Point defects in crystals that contain iron and their calculated maximum atomic spin moment and change in volume per atom

Using VASP with PBE, we computed the maximum atomic spin moment and change in volume per atom of 9 point defects in crystals that contain iron, and the table reports the results.

```
crystal	crystal structure	defect	max. spin moment of an atom (μB)	change in volume (%)
Fe5CoRh4	P4/m	10% Pt	3.2	1.7
Sr2LaFeO6	R-3	Ba-doped, cell of 30 atoms	2.4	1.1
KFeS2	C2/c	Se-doped, cell of 32 atoms	2.8	1.0
LuFe2	cubic Laves	Ni-doped, cell of 24 atoms	2.0	0.7
Fe6PdPt	P4/mmm	Ag-doped, cell of 32 atoms	2.7	0.3
Ba2TaFeO6	P4/mmm	4.17% N	3.6	0.1
AlFe2B2	Cmmm	10% C	1.4	-0.4
NaFeAs	P4/nmm	Cd-doped, cell of 24 atoms	1.8	-0.9
LiFeAs	P4/nmm	25% Zn	0.0	-1.0
```

Of all entries, Ba2TaFeO6 with 4.17% N shows the largest maximum atomic spin moment and LiFeAs with 25% Zn the smallest, at 3.6 μB and 0.0 μB respectively. A larger maximum atomic spin moment is mostly accompanied by a larger change in volume per atom in this set, though not in every case. Compared with Ba-doped Sr2LaFeO6, Ba2TaFeO6 with 4.17% N has a larger maximum atomic spin moment (3.6 μB versus 2.4 μB) but a change in volume per atom that is smaller (0.1 % versus 1.1 %), contrary to the general tendency.